In this exercise we look at 6 crystals that contain lithium. For each one, the minimum optical phonon frequency, Fermi velocity and density of states near the Fermi level were calculated with revPBE, using SIESTA 5.4.2.

\begin{tabular}{lrrrr}
\hline
crystal & structure & min. optical phonon at Γ (cm⁻¹) & mean Fermi velocity (×10⁵ m/s) & DOS within 0.2 eV of the Fermi level (states/eV per atom) \\
\hline
LiPd3 & Cu3Au type & 128.9 & 3.01 & 1.05 \\
Li3Cd & Fm-3m & 156.5 & 7.90 & 0.45 \\
Li3Hg & Fm-3m & 174.5 & 8.49 & 0.39 \\
Li3Au & Fm-3m & 171.2 & 7.27 & 0.33 \\
LiAl2Pd & Heusler & 178.6 & 10.83 & 0.23 \\
LiAl & Fd-3m & 269.2 & 5.50 & 0.18 \\
\hline
\end{tabular}

Now compare minimum optical phonon frequency with density of states near the Fermi level. On the whole, the crystals with a higher minimum optical phonon frequency are the ones whose density of states near the Fermi level is lower. A departure from this is found for Li3Hg and Li3Au. Although the minimum optical phonon frequency of Li3Hg is higher (174.5 cm⁻¹ versus 171.2 cm⁻¹), its density of states near the Fermi level is higher (0.39 states/eV per atom versus 0.33 states/eV per atom). If we sort by minimum optical phonon frequency, LiAl comes out on top with 269.2 cm⁻¹ and LiPd3 ends up last with 128.9 cm⁻¹.